We calculated the band gaps of 10 crystals that contain strontium with evGW0@PBEsol, using VASP, and collect the results in the table below. The geometries underlying these results were relaxed with r2SCAN in a preceding step. The mean atomic mass listed in the table is not a calculated quantity but follows directly from the chemical formula.

| crystal | structure | band gap (eV) | mean atomic mass (u) |
|---|---|---|---|
| Ba2SrO3 | Cmcm | 4.080 | 68.4 |
| Sr2ZrTiO6 | P4/mmm | 4.113 | 41.0 |
| SrCaO2 | P-3m1 | 5.499 | 39.9 |
| SrO | rock salt | 5.313 | 51.8 |
| SrCaO2 | R-3m | 5.673 | 39.9 |
| BaSr5O6 | P-62m | 4.577 | 56.0 |
| SrO | NiAs type | 4.645 | 51.8 |
| SrWO4 | I4_1/a | 7.092 | 55.9 |
| BaSr2O3 | Cmcm | 4.338 | 60.1 |
| SrBi2O6 | P-31m | 2.872 | 66.8 |

A higher mean atomic mass is, for most of the crystals, accompanied by a smaller band gap. For SrWO4 and Sr2ZrTiO6 the trend is reversed: SrWO4 has the higher mean atomic mass of the two (55.9 u against 41.0 u), while its band gap is larger (7.092 eV against 4.113 eV).